Calculated net spin moment per atom, surface energy, work function and mean nearest-neighbour distance of films with (11-20) faces

The table covers 12 films with (11-20) faces. Their net spin moment per atom, surface energy, work function and mean nearest-neighbour distance were obtained from calculations with PBEsol in VASP.

```
crystal         crystal structure    film  net moment per atom (μB)  surface energy (J/m²)  work function (eV)  mean nearest-neighbour distance (Å)
V2Te2S(11-20)               P-6m2   7.5 Å                      0.10                  0.563                4.92                               2.4101
NiCu(11-20)               WC type   4.9 Å                      0.17                  2.353                4.59                               2.3809
AlCoNi(11-20)                P3m1   3.9 Å                      0.46                  2.131                4.29                               2.3568
NiPd(11-20)               WC type   6.6 Å                      0.52                  1.945                4.68                               2.4319
CrPtTe2(11-20)              P-3m1   4.2 Å                      0.59                  0.312                4.47                               2.6357
Ni(11-20)                     hcp   7.3 Å                      0.69                  2.615                4.59                               2.3548
CrAgS2(11-20)                 R3m   3.5 Å                      0.75                  0.527                4.81                               2.2965
MnAsO3(11-20)                 R3m  10.9 Å                      0.80                  0.648                5.44                               1.8526
CoNiRu(11-20)                P3m1   3.8 Å                      0.81                  2.831                4.52                               2.3508
CoPt(11-20)               WC type   8.0 Å                      1.16                  2.476                5.10                               2.4652
FeNi(11-20)               WC type   8.6 Å                      1.70                  2.609                4.42                               2.4192
MnTe(11-20)              wurtzite   6.6 Å                      2.46                  0.378                4.72                               2.6544
```

Sorting by mean nearest-neighbour distance leaves the net spin moment per atom without a recognizable pattern. A similar mean nearest-neighbour distance does not imply a similar net spin moment per atom: CrPtTe2(11-20) has 2.6357 Å and 0.59 μB, MnTe(11-20) has 2.6544 Å and 2.46 μB. Of all entries, the net spin moment per atom is largest for MnTe(11-20), at 2.46 μB, and smallest for V2Te2S(11-20), at 0.10 μB.